### Crystals of two elements: volume per atom and formation energy

Each row of the table is one of 6 crystals of two elements, and the columns give the volume per atom and formation energy. All values come from calculations with r2SCAN+SOC, run in VASP.

```json
[
  {"crystal": "AlRu", "structure": "CsCl type", "volume per atom (Å³)": 13.3, "formation energy (eV/atom)": -0.7179},
  {"crystal": "AlIr", "structure": "CsCl type", "volume per atom (Å³)": 13.4, "formation energy (eV/atom)": -1.0392},
  {"crystal": "NbSe", "structure": "NiAs type", "volume per atom (Å³)": 18.0, "formation energy (eV/atom)": -0.6333},
  {"crystal": "Mg2Si", "structure": "antifluorite", "volume per atom (Å³)": 21.1, "formation energy (eV/atom)": -0.2035},
  {"crystal": "NbTe", "structure": "NiAs type", "volume per atom (Å³)": 21.8, "formation energy (eV/atom)": -0.1607},
  {"crystal": "Mg2Sn", "structure": "antifluorite", "volume per atom (Å³)": 25.8, "formation energy (eV/atom)": -0.2413}
]
```

The highest formation energy in the table belongs to NbTe, at -0.1607 eV/atom. The lowest belongs to AlIr, at -1.0392 eV/atom. As a general tendency, the formation energy is higher where the volume per atom is larger. Not every pair follows the trend. AlIr, whose volume per atom is larger than that of AlRu (13.4 Å³ versus 13.3 Å³), has a formation energy of -1.0392 eV/atom, which is lower than the -0.7179 eV/atom found for AlRu.